Minimum direct gaps of crystals that contain magnesium

We calculated minimum direct gaps for 16 crystals that contain magnesium with AM05, using ABINIT 10.8.3, and put the results in the table below. Before any of this, the crystal structures were relaxed using PBEsol. Just to be clear, the mean atomic mass comes from the formula, not from the calculations.

| crystal | minimum direct gap (eV) | mean atomic mass (u) |
|---|---|---|
| MgPbSeS (P3m1) | 1.823 | 85.6 |
| MgSe (wurtzite) | 2.665 | 51.6 |
| Mg4TeSeS2 (P3m1) | 1.495 | 46.0 |
| Mg2ZnSnO4 (I4mm) | 2.331 | 37.1 |
| SrMg2N2 (P-3m1) | 1.858 | 32.8 |
| Mg4HfSiO8 (F-43m) | 4.411 | 30.8 |
| MgZnO2 (Pm) | 1.789 | 30.4 |
| MgAl2S4 (spinel) | 2.522 | 29.5 |
| Mg2ZrTiO6 (Fm-3m) | 1.239 | 28.4 |
| Mg4SiSnO8 (F-43m) | 3.218 | 26.6 |
| MgZnAl3GaO8 (R3m) | 3.982 | 26.3 |
| Mg4SiGeO8 (F-43m) | 3.966 | 23.3 |
| ScAlMgO4 (R3m) | 4.408 | 22.9 |
| Mg4TiSiO8 (F-43m) | 4.687 | 21.5 |
| Mg2SiO4 (Pnma) | 4.838 | 20.1 |
| MgBe2N2 (P-3m1) | 5.082 | 14.1 |

Of all the crystals listed, MgBe2N2 comes out with the largest minimum direct gap, 5.082 eV, while Mg2ZrTiO6 has the smallest, 1.239 eV. Crystals with a higher mean atomic mass mostly have a smaller minimum direct gap. It doesn't hold for MgSe compared with Mg2ZrTiO6. Its mean atomic mass is higher (51.6 u against 28.4 u), yet its minimum direct gap, at 2.665 eV, is larger than that of Mg2ZrTiO6, at 1.239 eV.

Calculations like these don't tell us whether all of these crystals can actually be made. Some of them exist only on paper.